### Computed net spin moment per atom, volume per atom and formation energy for a set of crystals of three elements

The following table holds results for 11 crystals of three elements, namely their net spin moment per atom, volume per atom and formation energy. These were computed with PBE in VASP.

```json
[
  {"crystal": "Co4Ni3Cu5", "structure": "Pmm2", "net moment per atom (μB)": 0.68, "volume per atom (Å³)": 11.34, "formation energy (eV/atom)": 0.082},
  {"crystal": "Al5Co3Ru2", "structure": "P-6m2", "net moment per atom (μB)": 0.19, "volume per atom (Å³)": 13.74, "formation energy (eV/atom)": 0.045},
  {"crystal": "Ca2Ni4Ag3", "structure": "Cmcm", "net moment per atom (μB)": 0.08, "volume per atom (Å³)": 17.85, "formation energy (eV/atom)": -0.010},
  {"crystal": "TaV4Al3", "structure": "I4/mcm", "net moment per atom (μB)": 0.00, "volume per atom (Å³)": 15.08, "formation energy (eV/atom)": -0.073},
  {"crystal": "Ti5Mn2Os21", "structure": "P-3m1", "net moment per atom (μB)": 0.01, "volume per atom (Å³)": 14.31, "formation energy (eV/atom)": -0.085},
  {"crystal": "Mn2Al2Ga", "structure": "P4/m", "net moment per atom (μB)": 0.96, "volume per atom (Å³)": 13.74, "formation energy (eV/atom)": -0.180},
  {"crystal": "Ti2CdCo2", "structure": "P4/mbm", "net moment per atom (μB)": 0.00, "volume per atom (Å³)": 14.63, "formation energy (eV/atom)": -0.245},
  {"crystal": "La3Ni8Sn4", "structure": "P6_3mc", "net moment per atom (μB)": 0.00, "volume per atom (Å³)": 18.16, "formation energy (eV/atom)": -0.454},
  {"crystal": "Sr4Co5As5", "structure": "Cmcm", "net moment per atom (μB)": 0.11, "volume per atom (Å³)": 20.33, "formation energy (eV/atom)": -0.482},
  {"crystal": "Cr2CdS4", "structure": "spinel", "net moment per atom (μB)": 0.86, "volume per atom (Å³)": 19.60, "formation energy (eV/atom)": -0.704},
  {"crystal": "Li2VS2", "structure": "P-4m2", "net moment per atom (μB)": 0.60, "volume per atom (Å³)": 18.55, "formation energy (eV/atom)": -0.946}
]
```

Across most of the table, the crystals with a higher formation energy are the ones with a smaller volume per atom. One exception is Ca2Ni4Ag3 compared with Mn2Al2Ga: its formation energy is higher, -0.010 eV/atom against -0.180 eV/atom, but its volume per atom of 17.85 Å³ is larger than the 13.74 Å³ of Mn2Al2Ga. The highest formation energy in the table belongs to Co4Ni3Cu5 (0.082 eV/atom), and the lowest to Li2VS2 (-0.946 eV/atom). Among the crystals, 3 contain aluminium. Their mean formation energy is -0.069 eV/atom, compared with -0.355 eV/atom for the remaining ones.